Here are 11 crystals of space group Imm2 with their mean nearest-neighbour distance, minimum optical phonon frequency and maximum zone-centre phonon frequency without LO shift, calculated with MACE-MPA-0 using MACE. The average atomic mass column needs no calculation beyond the formula itself.

```
crystal      mean nearest-neighbour distance (Å)  min. optical phonon at Γ (cm⁻¹)  mean atomic mass (u)  max. phonon at Γ, no LO shift (cm⁻¹)
YZrFe2Co2                                  2.623                           115.56                 68.28                                247.52
ZrHf3N4                                    2.262                           115.47                 85.34                                594.29
CoPt                                       2.613                            84.48                127.01                                211.66
MgZn6O7                                    2.000                            56.96                 37.76                                547.26
Hf2Nb3C2N3                                 2.224                            51.93                 70.17                                566.67
BaSrSb                                     3.480                            40.69                115.57                                108.72
Ga3In2Sb5                                  2.718                            39.89                104.76                                195.87
Al3In2Sb4As                                2.674                            39.29                 87.25                                295.86
In4BAsP4                                   2.459                            35.22                 66.89                                423.91
CdSn2TeSe2                                 2.944                           -48.80                105.90                                127.87
CrW2CN2                                    2.051                          -214.18                 76.62                                601.57
```

On the whole, the maximum zone-centre phonon frequency without LO shift falls as the mean nearest-neighbour distance rises in this table. ZrHf3N4 and MgZn6O7 go the other way. The mean nearest-neighbour distance is 2.262 Å for ZrHf3N4 and 2.000 Å for MgZn6O7, so larger for ZrHf3N4, but the maximum zone-centre phonon frequency without LO shift of ZrHf3N4 is higher, 594.29 cm⁻¹ against 547.26 cm⁻¹. Looking at maximum zone-centre phonon frequency without LO shift, CrW2CN2 comes out highest at 601.57 cm⁻¹ and BaSrSb lowest at 108.72 cm⁻¹.

About the phonon table: frequencies shown with a minus sign are imaginary, so the structure they belong to is not stable as given.